# Point defects in crystals that contain oxygen and their distance to the site's neighbours and change in volume per atom

This table gives distance to the site's neighbours and change in volume per atom for 9 point defects in crystals that contain oxygen. The values are not measured. They were calculated with PET-OMat-S, using UPET.

| crystal | crystal structure | defect | mean distance to neighbours (Å) | change in volume (%) |
|---|---|---|---|---|
| Li2Si2O5 | Ccc2 | 25% Cd | 2.470 | 6.6 |
| Li6BrClO2 | P4/mmm | Mn-doped, cell of 30 atoms | 2.007 | 3.6 |
| MgZn2O3 | Cm | 8.33% In | 2.115 | 2.4 |
| ZrTiO4 | Pmma | Nb-doped, cell of 48 atoms | 2.023 | 1.0 |
| ZrO2 | Pca2_1 | 6.25% N | 2.179 | 0.7 |
| MgZn2CdO4 | Amm2 | Ni-doped, cell of 32 atoms | 2.004 | -0.3 |
| NaGaSi2O6 | C2/c | Ge-doped, cell of 40 atoms | 1.959 | -0.6 |
| BaTiO3 | Amm2 | Fe-doped, cell of 30 atoms | 2.019 | -0.7 |
| SiO2 | P4_12_12 | 25% B | 1.462 | -10.3 |

The table shows a tendency for the distance to the site's neighbours to increase with the change in volume per atom. Some crystals do not fit this tendency. Mn-doped Li6BrClO2 and ZrO2 with 6.25% N do not follow this tendency. Mn-doped Li6BrClO2 has the larger change in volume per atom (3.6 % against 0.7 %), but its distance to the site's neighbours is smaller (2.007 Å against 2.179 Å). Of all crystals in the table, Li2Si2O5 with 25% Cd has the largest change in volume per atom and SiO2 with 25% B the smallest.